### Table of density of states near the Fermi level, distance to the site's neighbours and substitution energy for point defects in crystals that contain platinum

The following table gives density of states near the Fermi level, distance to the site's neighbours and substitution energy for 8 point defects in crystals that contain platinum, as calculated by the unnamed code at the PBE level.

| crystal | crystal structure | defect | DOS within 0.4 eV of the Fermi level (states/eV per atom) | mean distance to neighbours (Å) | substitution energy (eV) |
|---|---|---|---|---|---|
| ZnAgPt2 | P4/mmm | Mg-doped, cell of 32 atoms | 0.3 | 2.87 | -1.94 |
| TiPt3Si4 | Pm | As-doped, cell of 32 atoms | 0.5 | 2.70 | 0.43 |
| TiPt | Pmma | Ag-doped, cell of 32 atoms | 1.0 | 2.85 | 1.96 |
| Pt3IrSi4 | Pm | Sb-doped, cell of 32 atoms | 0.2 | 2.74 | 1.77 |
| Ni5Pt3Si8 | Pm | Fe-doped, cell of 32 atoms | 0.3 | 2.54 | -0.12 |
| Ti7PtSi8 | Pm | As-doped, cell of 32 atoms | 0.6 | 2.66 | 0.51 |
| Au3Pt5 | I4/mmm | Pd-doped, cell of 32 atoms | 1.0 | 2.83 | -0.26 |
| Li2Ga4PtRh | R-3m | Sn-doped, +2% biaxial strain in the (0001) plane, cell of 32 atoms | 0.3 | 2.92 | 0.36 |

Among the crystals listed, distance to the site's neighbours is largest for Sn-doped Li2Ga4PtRh and smallest for Fe-doped Ni5Pt3Si8, with 2.92 Å and 2.54 Å respectively. No clear dependence of distance to the site's neighbours on substitution energy is apparent in these data.